Using revPBE as implemented in SIESTA, we obtain the effective electron mass, band gap and effective hole mass of 7 crystals that contain hafnium, shown in the table. A relaxation with PBE provides the crystal structures used here.

| crystal | structure | electron mass (mₑ) | band gap (eV) | hole mass (mₑ) |
|---|---|---|---|---|
| HfTiSi8C10 | Cm | 0.38 | 1.0 | 0.8 |
| ZrHfSn2O8 | I-4 | 0.43 | 3.0 | 2.2 |
| ZrHf3O8 | P1 | 1.56 | 3.9 | 2.3 |
| ZrHf2SnO8 | I-42m | 0.93 | 3.6 | 1.6 |
| CaHfAl2O6 | Imm2 | 1.18 | 4.2 | 1.2 |
| BaHfAl2O6 | Imm2 | 1.66 | 3.9 | 1.2 |
| HfAl2PbO6 | Imm2 | 1.16 | 3.1 | 1.3 |

- The largest effective electron mass belongs to BaHfAl2O6, with 1.66 mₑ. At the other end, the effective electron mass of HfTiSi8C10 is smallest, with 0.38 mₑ.
- The effective electron mass mostly increases along with the band gap: a larger band gap usually comes with a larger effective electron mass.
- The tendency does not hold for CaHfAl2O6 and BaHfAl2O6. With a band gap of 4.2 eV, CaHfAl2O6 exceeds BaHfAl2O6 (3.9 eV) in this respect, but its effective electron mass of 1.18 mₑ is smaller than that of BaHfAl2O6, which is 1.66 mₑ.
- For the 3 crystals that contain aluminium, we find a mean effective electron mass of 1.33 mₑ. The remaining crystals average 0.83 mₑ.

Measured band gaps are usually larger than those that revPBE gives.